The table lists the band gap and effective hole mass of 12 single layers, calculated with rev-vdW-DF2 in Quantum ESPRESSO.

| crystal | band gap (eV) | hole mass (mₑ) |
|---|---|---|
| HgPbTe2 | 0.5 | 0.093 |
| As4Te3S3 | 0.9 | 0.299 |
| InSiTe3 | 0.8 | 0.324 |
| Sb4Se3S3 | 1.0 | 0.342 |
| W2TeSe3 | 1.4 | 0.480 |
| GeP | 1.6 | 0.505 |
| CdPSe3 | 1.3 | 0.523 |
| GeSnBi4Te8 | 0.7 | 0.632 |
| AlTlBr4 | 2.7 | 0.637 |
| TlF | 3.6 | 1.053 |
| WMo3O12 | 1.1 | 1.199 |
| GeSiO3 | 4.2 | 1.695 |

In terms of effective hole mass, GeSiO3 (1.695 mₑ) and HgPbTe2 (0.093 mₑ) mark the two ends of the range. Band gap and effective hole mass broadly go together in this set, with a larger band gap usually matched by a larger effective hole mass. The tendency does not hold for Sb4Se3S3 compared with GeSnBi4Te8. Although the band gap of Sb4Se3S3 is larger, 1.0 eV as opposed to 0.7 eV, its effective hole mass of 0.342 mₑ is smaller than the 0.632 mₑ of GeSnBi4Te8. GeP and WMo3O12 also do not follow the trend. The band gap is larger for GeP (1.6 eV) than for WMo3O12 (1.1 eV), while the effective hole mass of GeP (0.505 mₑ) is smaller than that of WMo3O12 (1.199 mₑ). Averaged over the 5 crystals that contain tellurium, the effective hole mass is 0.366 mₑ. For the remaining crystals the mean is 0.851 mₑ.